This table collects calculated densities of states near the Fermi level for 20 crystals that contain hafnium, obtained with PBE as implemented in FLEUR MaX-R8.1. Before these calculations, all structures had been relaxed with LDA. The mean atomic mass is not a result of the calculations but follows directly from the formula.

\begin{tabular}{lrr}
\hline
crystal & DOS within 0.2 eV of the Fermi level (states/eV per atom) & mean atomic mass (u) \\
\hline
HfC (rock salt) & 0.14 & 95.3 \\
Zr2Hf2C3N (R3m) & 0.16 & 73.7 \\
HfTaSi4 (F222) & 0.22 & 78.6 \\
HfTiSiGe (Pm) & 0.25 & 81.8 \\
HfN (NiAs type) & 0.25 & 96.2 \\
ZrHfN2 (P-6m2) & 0.25 & 74.4 \\
Hf5CN4 (R-3m) & 0.27 & 96.0 \\
Hf2PC (R-3m) & 0.29 & 100.0 \\
Zr2Hf3N5 (R-3m) & 0.32 & 78.8 \\
HfTaNb2N4 (Pmm2) & 0.34 & 75.2 \\
Hf2TaNbCN3 (P4mm) & 0.35 & 85.6 \\
HfMoCN (P3m1) & 0.35 & 75.1 \\
Hf2AsC (R-3m) & 0.35 & 111.0 \\
Hf2BC (R-3m) & 0.38 & 95.0 \\
HfTaNb2N4 (P2/m) & 0.38 & 75.2 \\
HfWO4 (I-4m2) & 0.40 & 71.1 \\
HfNb2CN2 (P3m1) & 0.40 & 67.4 \\
HfNb2WN4 (P2/m) & 0.45 & 75.5 \\
Hf3MoN2 (Imm2) & 0.51 & 109.9 \\
HfCo2 (cubic Laves) & 1.27 & 98.8 \\
\hline
\end{tabular}

Among these crystals, the highest density of states near the Fermi level belongs to HfCo2, at 1.27 states/eV per atom, and the lowest to HfC, at 0.14 states/eV per atom. In this set of crystals, the density of states near the Fermi level does not follow the mean atomic mass in any clear way. With almost equal mean atomic mass, 100.0 u for Hf2PC and 98.8 u for HfCo2, the two differ clearly in density of states near the Fermi level: 0.29 states/eV per atom against 1.27 states/eV per atom.